Calculations with r2SCAN in the unnamed code yield the surface energy and band gap of 15 films with (11-20) faces, which the table collects.

| crystal | crystal structure | film | surface energy (J/m²) | band gap (eV) |
|---|---|---|---|---|
| HfMoCN(11-20) | P3m1 | 4.5 Å | 2.817 | 0.000 |
| ZnGeN2(11-20) | R3m | 4.8 Å | 1.500 | 0.791 |
| MgZnO2(11-20) | P3m1 | 6.5 Å | 1.337 | 2.750 |
| AlCu(11-20) | R-3m | 8.2 Å | 1.317 | 0.000 |
| LaNiSnH2(11-20) | P6_3/mmc | 8.9 Å | 1.215 | 0.000 |
| MgHfIn2O6(11-20) | P-3m1 | 5.2 Å | 1.099 | 2.244 |
| NiBi(11-20) | NiAs type | 10.3 Å | 0.819 | 0.000 |
| CuAuSn2(11-20) | P312 | 3.7 Å | 0.601 | 0.000 |
| GaIn2P3(11-20) | P3m1 | 4.1 Å | 0.579 | 2.152 |
| AlGa2InSb4(11-20) | R3m | 8.8 Å | 0.510 | 0.974 |
| PbTe(11-20) | NiAs type | 6.7 Å | 0.448 | 0.000 |
| CsCrS2(11-20) | R-3m | 7.3 Å | 0.396 | 0.597 |
| CsCd4As3(11-20) | R-3m | 9.0 Å | 0.379 | 0.596 |
| MgCdTe2(11-20) | P3m1 | 11.4 Å | 0.296 | 2.401 |
| HgZnTe2(11-20) | R3m | 11.1 Å | 0.195 | 1.210 |

Between surface energy and band gap, the values in the table reveal no clear connection. Averaged over the 3 crystals that contain tellurium, the surface energy is 0.313 J/m². Over the remaining crystals it is 1.047 J/m². For MgZnO2(11-20) and AlCu(11-20), the surface energy is almost the same (1.337 J/m² and 1.317 J/m²), while the band gap is 2.750 eV for the first and 0.000 eV for the second. The highest surface energy in the table belongs to HfMoCN(11-20), the lowest surface energy to HgZnTe2(11-20).